## Calculated distance to the site's neighbours and gap between filled and empty levels of tin-doped crystals that contain germanium

For 7 tin-doped crystals that contain germanium, the table gives the distance to the site's neighbours and gap between filled and empty levels, all calculated in tblite at the GFN1-xTB level.

```
crystal,crystal structure,defect,mean distance to neighbours (Å),gap between filled and empty levels (eV)
Ge,P6_3/mmc,"Sn-doped, cell of 36 atoms",2.662,0.0
Si3Ge4,R3m,"Sn-doped, cell of 42 atoms",2.645,0.3
SiGe2,C2/m,"Sn-doped, cell of 24 atoms",2.637,0.1
SiGe,Imm2,"Sn-doped, cell of 32 atoms",2.635,0.0
Si2Ge,Cm,"Sn-doped, cell of 24 atoms",2.622,0.2
Si5GeN8,R-3m,"Sn-doped, cell of 28 atoms",2.097,1.9
GeC7,P-43m,"Sn-doped, cell of 64 atoms",1.916,4.3
```

The distance to the site's neighbours and the gap between filled and empty levels mostly move in opposite directions, so a larger distance to the site's neighbours usually means a smaller gap between filled and empty levels. Sn-doped Si3Ge4 doesn't follow this tendency: its distance to the site's neighbours is larger than that of Sn-doped SiGe (2.645 Å against 2.635 Å), yet its gap between filled and empty levels is larger (0.3 eV against 0.0 eV).